Using VASP 6.6.1 with r2SCAN+rVV10, we calculated the densities of states near the Fermi level of 11 crystals that contain copper. Here are the numbers. We took structures that had already been relaxed with r2SCAN. The mean atomic mass column is derived from the formula alone and is not part of the computed results.

| crystal | mean atomic mass (u) | DOS within 0.2 eV of the Fermi level (states/eV per atom) |
|---|---|---|
| Cu7Ag (P-6m2) | 69 | 0.297 |
| LiNi3Cu3Ge (Amm2) | 56 | 0.461 |
| LiNi3Cu3Sn (Amm2) | 62 | 0.481 |
| Ni3Cu3Sn2 (Pmm2) | 76 | 0.492 |
| Al2CuRu (Cmme) | 55 | 0.459 |
| CuSnO3 (R-3) | 46 | 0.602 |
| AlCuIr (Imma) | 94 | 0.405 |
| Al3CuRu (I4mm) | 49 | 0.232 |
| Al2Cu (CdI2 type) | 39 | 0.252 |
| Al2CuIr (Cmme) | 77 | 0.074 |
| CuAg (P2_1/m) | 86 | 0.300 |

- The density of states near the Fermi level is highest for CuSnO3 (0.602 states/eV per atom) and lowest for Al2CuIr (0.074 states/eV per atom).
- The mean atomic mass and the density of states near the Fermi level appear unrelated in this table, at least in any clear way.
- If we take only the 3 crystals that contain tin, the mean density of states near the Fermi level is 0.525 states/eV per atom. For the rest it is 0.310 states/eV per atom.